# Crystals with the rutile structure and their lattice parameter c, volume per atom and density

For 8 crystals with the rutile structure, the table gives the lattice parameter c, volume per atom and density. These values come from calculations with SevenNet-0, carried out in SevenNet. The mean atomic mass comes straight from the formula and is not an outcome of the calculations.

| crystal | mean atomic mass (u) | c (Å) | volume per atom (Å³) | density (g/cm³) |
|---|---|---|---|---|
| HfO2 | 70.16 | 3.228 | 12.718 | 9.2 |
| IrS2 | 85.45 | 3.743 | 17.561 | 8.1 |
| SbO2 | 51.25 | 3.342 | 13.724 | 6.2 |
| ZrO2 | 41.07 | 3.286 | 13.350 | 5.1 |
| PbBr2 | 122.34 | 4.591 | 40.069 | 5.1 |
| MnO2 | 28.98 | 2.954 | 9.743 | 4.9 |
| CuF2 | 33.85 | 3.197 | 11.582 | 4.9 |
| TiO2 | 26.62 | 2.970 | 10.702 | 4.1 |

No crystal in the table exceeds PbBr2 in lattice parameter c, which reaches 4.591 Å there, and none falls below MnO2, at 2.954 Å. Without a single exception, the crystals stand in the same order whether we rank them by lattice parameter c or by volume per atom. If we change only one element and move it down its group, the lattice parameter c does not change in one direction: TiO2 2.970 Å, ZrO2 3.286 Å, HfO2 3.228 Å.